This file holds band gap and effective hole mass for 9 crystals that contain tellurium. The values come from GLLB-SC calculations run in GPAW. The crystal structures were relaxed with PBE before these calculations. Note on mean atomic mass: it is derived from the formula alone.

\begin{tabular}{lrrrr}
\hline
crystal & structure & band gap (eV) & hole mass (mₑ) & mean atomic mass (u) \\
\hline
K6ZnTe4 & P6\_3mc & 3.78 & 1.13 & 73.67 \\
Na2Bi2TeS3 & Cm & 2.26 & 0.80 & 85.97 \\
KInTe2 & I4/mcm & 1.91 & 0.71 & 102.28 \\
Zn3Pb3TeSe3S2 & P31m & 1.86 & 0.72 & 103.86 \\
Zn2TeS & P-4m2 & 1.69 & 0.27 & 72.60 \\
Pb3TeSe2 & Immm & 1.06 & 0.15 & 151.19 \\
Ge5Te4S & Cm & 1.01 & 0.25 & 90.56 \\
Zn2CdHgTe4 & Cm & 0.74 & 0.16 & 119.27 \\
Ge2Sn2Te3Se & Cm & 0.52 & 0.26 & 105.56 \\
\hline
\end{tabular}

Crystals with a larger band gap mostly have a larger effective hole mass as well. There are exceptions. The trend does not hold for Pb3TeSe2 and Ge2Sn2Te3Se. Band gap: 1.06 eV for Pb3TeSe2, 0.52 eV for Ge2Sn2Te3Se. Effective hole mass: 0.15 mₑ for Pb3TeSe2, 0.26 mₑ for Ge2Sn2Te3Se. So Pb3TeSe2 has the larger band gap, but its effective hole mass is smaller. The largest band gap belongs to K6ZnTe4 (3.78 eV). The smallest band gap belongs to Ge2Sn2Te3Se (0.52 eV).